### Table of bulk modulus and density for crystals that contain arsenic

Each row of the table corresponds to one of 16 crystals that contain arsenic and gives its bulk modulus and density. The values were calculated with PBE using CP2K 2026.2.

| crystal | bulk modulus (GPa) | density (g/cm³) |
|---|---|---|
| La2AsClF2 (P4mm) | 68.1 | 5.64 |
| Zn2Ge2AsP3 (C2) | 69.0 | 4.30 |
| CaAs2O6 (P-31m) | 108.9 | 4.33 |
| In2AsP (R3m) | 53.5 | 4.93 |
| Al2GaInSb2As2 (Fmm2) | 51.4 | 4.63 |
| Al4AsP3 (P-43m) | 78.1 | 2.66 |
| AlInSbAs (P3m1) | 48.3 | 4.68 |
| AlGa2AsP2 (I-4m2) | 72.3 | 3.83 |
| AlIn2AsP2 (P3m1) | 61.4 | 4.25 |
| Al4AsP2N (R3m) | 85.7 | 2.86 |
| Na4NbSbAs4 (I222) | 23.2 | 3.41 |
| SrCaAsBr (P4/mmm) | 35.9 | 3.90 |
| AlGa2In3As3P3 (P31m) | 57.9 | 4.54 |
| ScAs (rock salt) | 84.9 | 4.82 |
| GaAlAs2 (P3m1) | 63.4 | 4.29 |
| In4AsP2N (R3m) | 61.2 | 5.12 |

The densities do not follow the bulk moduli in any clear way across this set. Of all entries, La2AsClF2 has the highest density, at 5.64 g/cm³, while Al4AsP3 has the lowest density, at 2.66 g/cm³.